For 10 crystals of space group Fm-3m that contain iodine, the formation energy, lattice parameter a and density given below were calculated with PBE using CP2K. The mean atomic mass was obtained from the chemical formula rather than from the calculations.

| crystal | formation energy (eV/atom) | mean atomic mass (u) | a (Å) | density (g/cm³) |
|---|---|---|---|---|
| Na2PtI6 | -0.7184 | 111.4 | 11.29 | 4.62 |
| K2PtI6 | -0.9257 | 115.0 | 11.47 | 4.56 |
| K2ReI6 | -0.8082 | 114.0 | 11.56 | 4.41 |
| Na3ScI6 | -1.2760 | 87.5 | 11.94 | 3.41 |
| Li2GaInI6 | -0.6556 | 96.0 | 11.96 | 3.73 |
| Cs2SnI6 | -1.1045 | 127.3 | 12.08 | 4.32 |
| Li2ScInI6 | -0.9544 | 93.5 | 12.32 | 3.32 |
| K3ScI6 | -1.5123 | 92.4 | 12.45 | 3.18 |
| Rb3ScI6 | -1.5463 | 106.3 | 12.74 | 3.41 |
| Cs3ScI6 | -1.6040 | 120.5 | 13.07 | 3.59 |

Of all entries, Cs3ScI6 has the largest lattice parameter a (13.07 Å) and Na2PtI6 has the smallest (11.29 Å). Crystals with a higher formation energy mostly have a smaller lattice parameter a.

For Li2GaInI6 and K2PtI6, the formation energy is -0.6556 eV/atom and -0.9257 eV/atom, and the lattice parameter a is 11.96 Å and 11.47 Å. Here the crystal with the higher formation energy has the larger lattice parameter a, against the tendency. One element descends its group in the series Na3ScI6 11.94 Å, K3ScI6 12.45 Å, Rb3ScI6 12.74 Å, Cs3ScI6 13.07 Å, and the lattice parameter a becomes larger at each step.